Substitution energy and density of states near the Fermi level for a set of point defects in crystals that contain carbon

Calculations with PBE, carried out in Quantum ESPRESSO 7.5, yielded the substitution energy and density of states near the Fermi level of the 15 point defects in crystals that contain carbon shown in the table.

| crystal | crystal structure | defect | substitution energy (eV) | DOS within 0.4 eV of the Fermi level (states/eV per atom) |
|---|---|---|---|---|
| TaNbCN | P3m1 | Pb-doped, cell of 36 atoms | 6.78 | 0.357 |
| W2C | P-31m | F-doped, cell of 27 atoms | 3.14 | 0.595 |
| Ti5CN4 | I4/m | W-doped, cell of 30 atoms | 2.87 | 0.409 |
| Ta4C3 | R3m | P-doped, cell of 28 atoms | 2.03 | 0.325 |
| Si4Ge3C | P-43m | Pb-doped, cell of 32 atoms | 1.67 | 0.135 |
| Ti4AlCdC2 | P-6m2 | Zn-doped, cell of 32 atoms | 0.72 | 0.588 |
| TiCrAlC | P6_3mc | V-doped, cell of 32 atoms | 0.39 | 0.583 |
| Ta6AlSiC4 | P-6m2 | Ge-doped, cell of 48 atoms | 0.21 | 0.333 |
| Zr2BC | R-3m | Nb-doped, cell of 28 atoms | −0.08 | 0.370 |
| Y2C2IBr | – | Cl-doped, sheet, cell of 24 atoms | −0.37 | 0.240 |
| YCI | – | Br-doped, sheet, cell of 24 atoms | −0.62 | 0.237 |
| TaVC2 | R-3m | Ti-doped, cell of 28 atoms | −0.84 | 0.430 |
| CrC | rock salt | V-doped, cell of 32 atoms | −1.05 | 0.828 |
| TiTa2C3 | P-3m1 | N-doped, cell of 24 atoms | −1.14 | 0.336 |
| HfC | rock salt | O-doped, cell of 32 atoms | −4.13 | 0.165 |

Within this set, the density of states near the Fermi level gives no clear indication of the substitution energy. Values of substitution energy extend from −4.13 eV, calculated for O-doped HfC, up to 6.78 eV, calculated for Pb-doped TaNbCN.

Only neutral defects are considered, and the exchange of atoms is taken to be with the pure elements.